The table below lists the gap between filled and empty levels and defect formation energy of 7 point defects in crystals that contain carbon, calculated with r2SCAN in VASP.

\begin{tabular}{lrrrr}
\hline
crystal & crystal structure & defect & gap between filled and empty levels (eV) & defect formation energy (eV) \\
\hline
SrC2 & C2/c & Sr interstitial, cell of 25 atoms & 0.0 & 3.241 \\
GeSiC2 & P-4m2 & Ge-on-C antisite (next to 2 Ge and 2 Si), cell of 32 atoms & 0.4 & 4.136 \\
SiC & P6\_3mc & Si vacancy (site 3 of 3), cell of 47 atoms & 0.5 & 7.295 \\
TiSiC2 & Cm & Ti vacancy (site 5 of 5), cell of 39 atoms & 0.6 & 5.655 \\
Si4SnC5 & I-4m2 & C vacancy (site 3 of 3), cell of 49 atoms & 0.9 & 1.903 \\
Si3SnC4 & P-43m & Si-on-C antisite, cell of 64 atoms & 1.3 & 3.313 \\
CsCuC2 & P4\_2/mmc & C vacancy, cell of 31 atoms & 1.5 & 3.826 \\
\hline
\end{tabular}

No crystal here exceeds the C vacancy in CsCuC2 in gap between filled and empty levels, and none falls below the Sr interstitial in SrC2, whose value of 0.0 eV compares with 1.5 eV for the C vacancy in CsCuC2. Within this table there is no discernible connection between the defect formation energy and the gap between filled and empty levels. The energies listed are for neutral defects, with atoms exchanged against the pure elements.